For this sheet I ran SevenNet-0 calculations in SevenNet 0.13.0 on 15 crystals of space group P4/mmm. The table gives the resulting volume per atom, shear modulus and elastic constant C11.

```
crystal     volume per atom (Å³)  shear modulus (GPa)  C11 (GPa)
Na6IBrO2                    20.3                22.17         67
InAg2Ge                     19.9                 2.44         78
ScAl2GaSb4                  24.6                17.38         88
NaPbO2                      14.2                47.93        120
Ba2LiAlO4                   15.6                34.24        127
NiRuSi4                     14.3                13.51        142
Cs2LuTa2O8                  17.7                21.21        176
Ta4CoRu                     18.4                14.81        195
Ca2VCoO6                    11.0                60.31        208
Ca2VMnO6                    11.3                62.64        222
TiNbCo6                     11.9                56.97        234
YVRu2                       16.5                32.73        236
Fe2CoRhN                    11.4                43.87        240
Sr2ZrMnO6                   13.4                75.95        261
TaCrN2                       9.9                52.47        437
```

- Crystals with a larger volume per atom mostly have a lower shear modulus.
- I note an exception in Na6IBrO2 and NiRuSi4: Na6IBrO2 has the larger volume per atom (20.3 Å³, against 14.3 Å³ for NiRuSi4), while its shear modulus of 22.17 GPa is higher than the 13.51 GPa of NiRuSi4.
- I find the largest volume per atom for ScAl2GaSb4 (24.6 Å³) and the smallest for TaCrN2 (9.9 Å³).
- Nearly the same volume per atom does not mean the same shear modulus here: NaPbO2 has 14.2 Å³ and 47.93 GPa, NiRuSi4 has 14.3 Å³ and 13.51 GPa.